# Table of density and mean nearest-neighbour distance for crystals of two elements

The table lists the density and mean nearest-neighbour distance of 14 crystals of two elements, calculated with r2SCAN in VASP 6.6.1. No calculation is needed for the mean atomic mass, which follows from the formula.

| crystal | structure | density (g/cm³) | mean atomic mass (u) | mean nearest-neighbour distance (Å) |
|---|---|---|---|---|
| MnAl | CsCl type | 4.913 | 41 | 2.6200 |
| Li2O | rutile | 1.766 | 10 | 1.8892 |
| GeO2 | P4_2/mnm | 6.196 | 35 | 1.8815 |
| CuSn | P4/mmm | 8.224 | 91 | 2.9053 |
| CdAu3 | Cu3Au type | 16.121 | 176 | 2.9477 |
| Rh5B4 | P6_3/mmc | 9.543 | 62 | 2.1249 |
| MnBi | NiAs type | 8.999 | 132 | 2.9108 |
| GaIn | Cmmm | 6.899 | 92 | 3.0368 |
| CaCl2 | Pnnm | 2.187 | 37 | 2.7451 |
| AlAs | NiAs type | 4.685 | 51 | 2.6243 |
| TiW | R-3m | 11.657 | 116 | 2.8483 |
| InS | Pnnm | 4.904 | 73 | 2.5246 |
| VZn3 | Cu3Au type | 7.553 | 62 | 2.6780 |
| AuBr | zinc blende | 7.782 | 138 | 2.6772 |

A higher mean atomic mass is, as a rule, accompanied by a higher density. GaIn departs from this pattern relative to Rh5B4. Its mean atomic mass is higher, 92 u against 62 u, while its density is lower, 6.899 g/cm³ against 9.543 g/cm³.

Although its atoms are heavier, GaIn is less dense than Rh5B4. The reason is the volume per atom: 22.21 Å³ for GaIn against 10.78 Å³ for Rh5B4. Density is mean atomic mass over volume per atom, and here the volume outweighs the mass. The same holds for AlAs and GeO2: although the mean atomic mass of AlAs is higher, at 51 u against 35 u for GeO2, the density of AlAs is lower, at 4.685 g/cm³ against 6.196 g/cm³. Density is mean atomic mass divided by volume per atom. The atoms of AlAs are heavier on average than those of GeO2, but their volume per atom is larger, 18.06 Å³ against 9.35 Å³. This makes AlAs the less dense of the two. The density is highest for CdAu3 (16.121 g/cm³) and lowest for Li2O (1.766 g/cm³).